A table of lattice parameter a and density for crystals of space group P3m1

Here we have calculated the lattice parameter a and density for 10 crystals of space group P3m1, using PBE+D3(BJ) as the method and GPAW 26.7.0 as the program, and collected the results in a table. One column needs no calculation at all: the mean atomic mass comes straight from the formula of each crystal.

```
crystal,a (Å),mean atomic mass (u),density (g/cm³)
ReWSe3S,3.204,106.5,9.44
Bi2SbS3,4.041,106.0,6.81
HfPtSe2S2,3.661,99.3,7.51
NbW3Se6S2,3.277,98.5,8.40
Ga2SbAs,4.171,84.0,5.38
GeSnSe3S,3.675,76.7,5.52
Al2Sb4As3P3,3.869,71.6,4.32
GaAlAs2,4.011,61.6,4.45
Ti2WMoS8,3.218,52.7,4.92
GaAlN2,3.175,31.2,4.61
```

- If we sort the table by density, ReWSe3S comes out on top with 9.44 g/cm³, and Al2Sb4As3P3 sits at the bottom with 4.32 g/cm³.
- The mean atomic mass and the density generally go up together here: where the mean atomic mass is higher, the density is usually higher too.
- We should not expect the rule to hold for every pair. For Bi2SbS3 and NbW3Se6S2, the mean atomic mass values are 106.0 u and 98.5 u, so Bi2SbS3 has the higher one, but the density values are 6.81 g/cm³ and 8.40 g/cm³, and the density of Bi2SbS3 is lower.
- Why is Bi2SbS3 less dense than NbW3Se6S2 even though its atoms are heavier? Density is the mean atomic mass divided by the volume per atom, and each atom of Bi2SbS3 occupies 25.861 Å³, against 19.469 Å³ in NbW3Se6S2. The larger volume per atom accounts for the lower density.
- We see the same kind of exception when we compare Al2Sb4As3P3 with Ti2WMoS8. The mean atomic mass of Al2Sb4As3P3 is higher, 71.6 u rather than 52.7 u, but its density is lower, with 4.32 g/cm³ for Al2Sb4As3P3 and 4.92 g/cm³ for Ti2WMoS8.
- Comparing Al2Sb4As3P3 and Ti2WMoS8, we find that Al2Sb4As3P3 has the heavier atoms but still the lower density. Density is the mean atomic mass divided by the volume per atom, and the volume per atom of Al2Sb4As3P3 is 27.532 Å³, compared with 17.769 Å³ for Ti2WMoS8. That difference in volume explains the result.
- It can also help to split the table into groups. The 4 crystals that contain selenium have a mean density of 7.72 g/cm³, while the rest have a mean of 5.08 g/cm³.